# Overview of density, mean nearest-neighbour distance and formation energy in crystals of space group Cc

The table lists the density, mean nearest-neighbour distance and formation energy of 8 crystals of space group Cc, calculated with PET-MAD-S 1.6 in UPET. Whether each of these crystals can actually be made is not shown by such calculations, and some exist only on paper.

| crystal | density (g/cm³) | mean nearest-neighbour distance (Å) | formation energy (eV/atom) |
|---|---|---|---|
| Ge2SnC3 | 6.27 | 2.0077 | 0.51 |
| GaAlAs2 | 4.47 | 2.4552 | -0.52 |
| Nb2AsP | 7.23 | 2.5551 | -0.95 |
| SrLa2P2Cl2 | 4.41 | 2.8845 | -2.07 |
| ZrTi3Si4 | 4.62 | 2.4880 | -0.82 |
| Li2GeSe3 | 3.76 | 2.3950 | -0.91 |
| GaCuTeS | 5.37 | 2.3688 | -0.51 |
| Si3Ge2SnN8 | 4.55 | 1.7662 | -0.64 |

The formation energy ranges from -2.07 eV/atom for SrLa2P2Cl2 to 0.51 eV/atom for Ge2SnC3. Crystals with a higher formation energy tend to have a smaller mean nearest-neighbour distance, though not without exception. The tendency does not hold for GaCuTeS and Si3Ge2SnN8. Although GaCuTeS has a higher formation energy (-0.51 eV/atom against -0.64 eV/atom), its mean nearest-neighbour distance is larger (2.3688 Å against 1.7662 Å). Averaged over the 3 crystals that contain germanium, the formation energy is -0.35 eV/atom. For the rest of the table the mean is -0.97 eV/atom.